### Change in volume per atom and distance to the site's neighbours across point defects in crystals that contain sulfur

Unnamed-code calculations with PBE+D3(BJ) gave the change in volume per atom and distance to the site's neighbours of the 19 point defects in crystals that contain sulfur set out in the table.

```
crystal     crystal structure                                                               defect  change in volume (%)  mean distance to neighbours (Å)
HfSn2SeS5                P3m1                                           Cl-doped, cell of 36 atoms                  0.03                             2.75
Sn3Se2S4                P-3m1                                           Br-doped, cell of 36 atoms                  0.29                             2.88
Ti2SnS6                 P-3m1                                                             16.7% Bi                  6.33                             3.04
GeSeS                   P-3m1                                                             7.14% In                  1.02                             2.69
In4TeSeS2                P3m1  P-doped, −1.5% biaxial strain in the (0001) plane, cell of 32 atoms                 -1.67                             2.50
VWSeS3                   P3m1                                                             11.1% Cl                 -0.29                             2.40
TaW3Se4S4                P3m1                                           Sb-doped, cell of 36 atoms                  2.16                             2.72
NbSbS4                  P-6m2                                           Br-doped, cell of 24 atoms                  3.73                             2.95
GaIn3Se3S                P3m1                                           Sb-doped, cell of 32 atoms                  0.90                             2.82
Sn4Se3S5                   Pm                                                               25% Nb                 -2.11                             2.53
NbMoSe2S2               P-6m2                                                             12.5% Cl                 -1.41                             2.46
Ga2In2Se3S               P3m1                                                             8.33% As                 -1.07                             2.44
PdS2                     Pbca                                           Rh-doped, cell of 24 atoms                 -8.12                             2.40
Bi3Te2S                 P-3m1                                            P-doped, cell of 36 atoms                 -0.69                             2.77
LiTi3S6                 P-3m1                                           Zr-doped, cell of 40 atoms                  1.47                             2.52
Pt2Se3S                  P3m1                                           Cl-doped, cell of 36 atoms                  0.69                             2.58
Nb2SeS3                  P3m1                                                             8.33% Ta                 -0.05                             2.52
Al2Ga2Se3S               P3m1                                           Bi-doped, cell of 48 atoms                  1.26                             2.74
VMoS4                   P-3m1                                                             4.17% Br                 -0.02                             2.60
```

- Of the crystals listed, 4 contain tin. Their mean distance to the site's neighbours is 2.80 Å, whilst the others come to 2.61 Å.
- Change in volume per atom and distance to the site's neighbours broadly go together here: a larger change in volume per atom usually comes with a larger distance to the site's neighbours.
- Compare Zr-doped LiTi3S6 and P-doped Bi3Te2S. Although Zr-doped LiTi3S6 has the larger change in volume per atom (1.47 %, with -0.69 % for P-doped Bi3Te2S), its distance to the site's neighbours is smaller, at 2.52 Å against 2.77 Å.
- The same happens with VWSeS3 with 11.1% Cl and Sn4Se3S5 with 25% Nb. With -0.29 % for VWSeS3 with 11.1% Cl against -2.11 % for Sn4Se3S5 with 25% Nb, VWSeS3 with 11.1% Cl has the larger change in volume per atom, and still its distance to the site's neighbours (2.40 Å) is smaller than that of Sn4Se3S5 with 25% Nb (2.53 Å).